### Crystals of space group P2/m that contain sulfur: lattice parameter b and formation energy

For 13 crystals of space group P2/m that contain sulfur, the table gives lattice parameter b and formation energy as calculated with SevenNet-l3i5 in SevenNet. Only the formula is needed for the mean atomic mass, so this column is not a calculated result.

```
crystal    b (Å)  mean atomic mass (u)  formation energy (eV/atom)
Pb6Se5S    4.373                139.18                       -0.56
Bi4S3O3    3.796                 98.01                       -0.57
MgSnPb4S6  4.130                 97.01                       -0.64
Sn6Se5S    4.260                 94.93                       -0.43
Cd6Se5S    4.038                 91.78                       -0.48
Ge6Se5S    3.996                 71.89                       -0.20
ReMoC2S2   3.019                 61.72                        0.45
NiCuSe2S2  3.727                 57.38                       -0.15
ZrCrAgS4   3.615                 54.19                       -0.90
LiScTaS4   3.558                 51.58                       -1.39
FeRuS4     3.493                 47.53                       -0.48
LiScNbS4   3.565                 39.01                       -1.37
Sc4S3O3    3.355                 32.40                       -2.42
```

In most cases, the mean atomic mass is higher where the lattice parameter b is larger. Against the trend, the mean atomic mass of LiScNbS4 (39.01 u) is lower than that of ReMoC2S2 (61.72 u), even though the lattice parameter b of LiScNbS4 is larger, 3.565 Å against 3.019 Å.

The lattice parameter b is largest for Pb6Se5S (4.373 Å) and smallest for ReMoC2S2 (3.019 Å). On average, the lattice parameter b is 4.079 Å for the 5 crystals that contain selenium and 3.566 Å for the others. In the series Ge6Se5S 3.996 Å, Sn6Se5S 4.260 Å, Pb6Se5S 4.373 Å, one element is replaced by the next one down its group each time, and the lattice parameter b increases at each step.